The mean nearest-neighbour distance, density and minimum direct gap of 11 crystals of space group I-42d are given in the table below. None of these values is measured: each was calculated with PBE in SIESTA.

\begin{tabular}{lrrr}
\hline
crystal & mean nearest-neighbour distance (Å) & density (g/cm³) & minimum direct gap (eV) \\
\hline
La2CdS4 & 2.78 & 5.215 & 1.8 \\
Y2CdS4 & 2.65 & 4.117 & 1.7 \\
AlCuTe2 & 2.64 & 5.007 & 1.1 \\
Sc2CdS4 & 2.57 & 3.732 & 1.3 \\
AlAgS2 & 2.36 & 3.782 & 2.1 \\
ScInN2 & 2.14 & 5.026 & 2.3 \\
SnO2 & 2.01 & 3.880 & 2.1 \\
GeO2 & 1.80 & 3.569 & 3.6 \\
LiPN2 & 1.78 & 2.832 & 4.5 \\
Si2GeN4 & 1.78 & 4.184 & 3.1 \\
CO2 & 1.41 & 3.117 & 7.9 \\
\hline
\end{tabular}

Of the crystals in the table, CO2 has the largest minimum direct gap (7.9 eV) and AlCuTe2 has the smallest minimum direct gap (1.1 eV). In most cases a larger minimum direct gap goes with a smaller mean nearest-neighbour distance. La2CdS4 goes against this. Its minimum direct gap is larger than that of AlCuTe2 (1.8 eV against 1.1 eV), yet its mean nearest-neighbour distance is larger (2.78 Å against 2.64 Å). Taking the 3 crystals that contain oxygen on their own gives a mean minimum direct gap of 4.5 eV, while the rest of the table averages 2.2 eV.